Calculated minimum direct gaps for crystals of two elements

I ran 15 crystals of two elements through Elk at the PBE+U level. The table gives their minimum direct gaps. All crystal structures come from an earlier relaxation with PBE. The mean atomic mass is not a result of the runs. It comes from the formula.

```
crystal,minimum direct gap (eV),mean atomic mass (u)
ZnO (zinc blende),1.2,40.69
CaF2 (fluorite),7.4,26.02
ZnTe (wurtzite),1.3,96.49
ZnS (zinc blende),2.3,48.72
MgS (zinc blende),3.4,28.18
HgF2 (fluorite),0.9,79.53
CdS (zinc blende),1.0,72.23
SnO2 (rutile),0.6,50.24
TiO2 (rutile),2.0,26.62
BeS (zinc blende),5.6,20.54
ZnTe (zinc blende),1.3,96.49
ZnS (wurtzite),2.4,48.72
ZnF2 (fluorite),4.4,34.46
CdF2 (fluorite),3.5,50.14
ZnSe (zinc blende),1.4,72.18
```

The largest minimum direct gap in the table belongs to CaF2 (7.4 eV). The smallest belongs to SnO2 (0.6 eV). Mean atomic mass and minimum direct gap tend to go opposite ways. Where the mean atomic mass is higher, the minimum direct gap is usually smaller. Compare ZnTe (wurtzite) with SnO2. ZnTe (wurtzite) has a higher mean atomic mass (96.49 u against 50.24 u). Its minimum direct gap, though, is larger: 1.3 eV against 0.6 eV. I split the table. The 4 crystals that contain fluorine average 4.0 eV in minimum direct gap. The remaining ones average 2.0 eV. SnO2 and CdF2 are close in mean atomic mass (50.24 u, 50.14 u) but not in minimum direct gap (0.6 eV, 3.5 eV).